**Data on crystals of three elements: formation energy and volume per atom**

This table collects calculated formation energy and volume per atom for 12 crystals of three elements, obtained with PBEsol as implemented in VASP.

```
crystal,formation energy (eV/atom),volume per atom (Å³)
W3PN2 (P-62c),-0.090,11.64
Cd2P3Cl (C2/c),-0.365,21.95
Ag2Au7Sn3 (P3m1),-0.052,18.63
Ni2RuMo (Pmmm),0.042,12.32
Fe5Co4Pt (P4/mmm),-0.043,11.45
Zr2Ti3N5 (C2/m),-1.898,10.40
MnFeNi (P3m1),0.014,10.17
ZrTi6N7 (C2/m),-1.929,9.69
K4Se3S3 (P1),-0.785,28.24
GaPt9Sn2 (P-3m1),-0.422,15.63
Ta5V3N8 (Amm2),-1.270,9.76
Cu2SiS3 (Cc),-0.497,17.09
```

Of all entries, K4Se3S3 has the largest volume per atom (28.24 Å³) and ZrTi6N7 the smallest (9.69 Å³). In this set of crystals, the formation energy does not follow the volume per atom in any clear way. Split by whether they contain nitrogen, the crystals give mean values of volume per atom of 10.37 Å³ for the 4 that do and 16.93 Å³ for those that do not.